Crystals that contain titanium: calculated formation energies

Calculations with optB88-vdW, carried out in CP2K 2026.2, provide the formation energies of the 14 crystals that contain titanium listed below. Unlike the other columns, the mean atomic mass derives from the chemical formula alone.

| crystal | mean atomic mass (u) | formation energy (eV/atom) |
|---|---|---|
| Ti3CN2 (C2/m) | 30.6 | -1.7159 |
| Ti2VCN2 (I4/mmm) | 31.1 | -1.5260 |
| Hf3TiSe8 (C2/m) | 101.3 | -1.3856 |
| ZrHfTi2Se8 (P2/m) | 83.1 | -1.2949 |
| TiMoS4 (Cm) | 45.3 | -1.1832 |
| TiSeS (I2_12_12_1) | 53.0 | -1.0883 |
| TiSiGeN4 (Cm) | 29.2 | -0.8415 |
| Ti3VWSi3 (P6_322) | 57.8 | -0.5774 |
| Ti3NbGe2 (I4mm) | 63.6 | -0.5037 |
| Ti2Rh (I4/mcm) | 66.2 | -0.4595 |
| TiVW2C2 (Pm) | 81.8 | -0.4491 |
| TiNbAl6 (C2/m) | 37.8 | -0.4224 |
| TiAl3 (I4/mmm) | 32.2 | -0.4219 |
| TiAl6W (C2/m) | 49.2 | -0.2959 |

The formation energy ranges from -1.7159 eV/atom for Ti3CN2 to -0.2959 eV/atom for TiAl6W. From these data, no systematic connection between mean atomic mass and formation energy can be identified.

A close match in mean atomic mass does not imply a close match in formation energy. The mean atomic mass of ZrHfTi2Se8 is 83.1 u and that of TiVW2C2 is 81.8 u, while the corresponding formation energies are -1.2949 eV/atom and -0.4491 eV/atom. For the 3 crystals in the table that contain nitrogen, the mean formation energy amounts to -1.3611 eV/atom. The remaining crystals average -0.7347 eV/atom.